# Crystals of space group Fmm2 that contain sulfur: band gap, lattice parameter b, mean nearest-neighbour distance and density

The band gap, lattice parameter b, mean nearest-neighbour distance and density of 8 crystals of space group Fmm2 that contain sulfur were calculated with r2SCAN in GPAW 26.7.0 and are gathered in the table that follows.

| crystal | band gap (eV) | b (Å) | mean nearest-neighbour distance (Å) | density (g/cm³) |
|---|---|---|---|---|
| ZnCu2GeSe2S2 | 0.38 | 7.728 | 2.31 | 5.02 |
| ZnAg2GeSe2S2 | 0.41 | 7.863 | 2.37 | 5.18 |
| GaAgHg2Se2S2 | 0.35 | 8.472 | 2.44 | 6.50 |
| Ag2HgSnTe2S2 | 0.00 | 8.901 | 2.58 | 6.08 |
| K2HgSnTe2S2 | 0.19 | 9.093 | 2.70 | 3.98 |
| Cs4Ge3S3 | 0.00 | 10.385 | 2.84 | 3.81 |
| Ga4TeSeS2 | 0.26 | 10.904 | 2.53 | 4.65 |
| In4TeSe2S | 0.15 | 11.616 | 2.79 | 5.60 |

Of the crystals in the table, Cs4Ge3S3 has the largest mean nearest-neighbour distance, at 2.84 Å, and ZnCu2GeSe2S2 has the smallest, at 2.31 Å. Crystals with a larger band gap tend to have a smaller mean nearest-neighbour distance, though the trend is not strict. Compare In4TeSe2S with Ag2HgSnTe2S2. The former has the larger band gap, 0.15 eV against 0.00 eV, but its mean nearest-neighbour distance is larger, 2.79 Å against 2.58 Å.